Here we look at 9 crystals of three elements. Their band gap and effective hole mass were calculated with PBEsol+SOC, using GPAW 26.7.0, and are collected in the table. The atomic positions and cell shapes come from an earlier relaxation with r2SCAN.

| crystal | structure | band gap (eV) | hole mass (mₑ) |
|---|---|---|---|
| Cs2TeBr6 | Fm-3m | 1.902 | 1.94 |
| CsBaH3 | cubic perovskite | 1.859 | 0.66 |
| Rb2TeBr6 | Fm-3m | 1.802 | 1.76 |
| Na2TeBr6 | Fm-3m | 1.664 | 1.41 |
| TiSi2C3 | P6_3mc | 1.074 | 0.79 |
| Ga2AsP | R3m | 0.890 | 0.13 |
| TiSn3S8 | R-3m | 0.510 | 1.27 |
| GaBAs2 | P-4m2 | 0.332 | 0.15 |
| GaInN2 | P3m1 | 0.305 | 0.14 |

Looking down the band gap column, the largest value belongs to Cs2TeBr6 (1.902 eV) and the smallest to GaInN2 (0.305 eV). On the whole, a larger band gap goes with a larger effective hole mass in this table. Not every pair follows this. Although CsBaH3 has a larger band gap than Na2TeBr6 (1.859 eV against 1.664 eV), its effective hole mass is smaller (0.66 mₑ against 1.41 mₑ). Comparing Ga2AsP with GaBAs2 gives a further exception. With a band gap of 0.890 eV, Ga2AsP lies above GaBAs2 at 0.332 eV, so Ga2AsP has the larger band gap. Even so, its effective hole mass of 0.13 mₑ is smaller than the 0.15 mₑ found for GaBAs2. Of the crystals in the table, 3 contain tellurium. Their mean band gap is 1.789 eV, compared with 0.828 eV for all the others.